Results for crystals that contain arsenic: density of states near the Fermi level, maximum atomic spin moment and degree of spin polarisation near the Fermi level

The following table summarises density of states near the Fermi level, maximum atomic spin moment and degree of spin polarisation near the Fermi level for 9 crystals that contain arsenic. The values were computed in VASP at the r2SCAN level. Structures relaxed previously with PBEsol were used for these calculations. Mean atomic masses were determined from the formulae and are not outputs of the calculations.

```
crystal            DOS within 0.2 eV of the Fermi level (states/eV per atom)  mean atomic mass (u)  max. spin moment of an atom (μB)  degree of spin polarisation (%)
Na2Mn2AsP (P4mm)                                                       0.513                 43.63                               2.4                             25.9
Ca3TiAs2C (P-6m2)                                                      0.500                 47.14                               0.8                              7.9
LaCo2As2 (I4/mmm)                                                      0.471                 81.32                               1.0                              1.0
CaCo2As2 (I4/mmm)                                                      0.464                 61.56                               0.8                             14.6
Mn2Au2SbAs (P4mm)                                                      0.375                116.75                               4.0                              5.4
Mn2AlAs3 (P-6m2)                                                       0.360                 60.27                               3.5                              8.7
LaCrAsO (P4/nmm)                                                       0.276                 70.46                               2.7                             20.9
SrMnAuAs2 (I-4m2)                                                      0.244                 97.87                               4.0                             58.3
GdAs (NiAs type)                                                       0.094                116.09                               6.8                             78.8
```

Crystals with a larger maximum atomic spin moment tend to have a lower density of states near the Fermi level, though not without exceptions. An exception is seen for Na2Mn2AsP and CaCo2As2: Na2Mn2AsP has the larger maximum atomic spin moment of the two (2.4 μB against 0.8 μB), yet its density of states near the Fermi level is higher (0.513 states/eV per atom against 0.464 states/eV per atom). Likewise, the tendency is not followed by Mn2Au2SbAs and LaCrAsO. A larger maximum atomic spin moment is found for Mn2Au2SbAs than for LaCrAsO (4.0 μB and 2.7 μB, respectively), while the density of states near the Fermi level of Mn2Au2SbAs, at 0.375 states/eV per atom, is higher than that of LaCrAsO, at 0.276 states/eV per atom. Whether each of these crystals can actually be made is not established by such calculations, and some exist only on paper.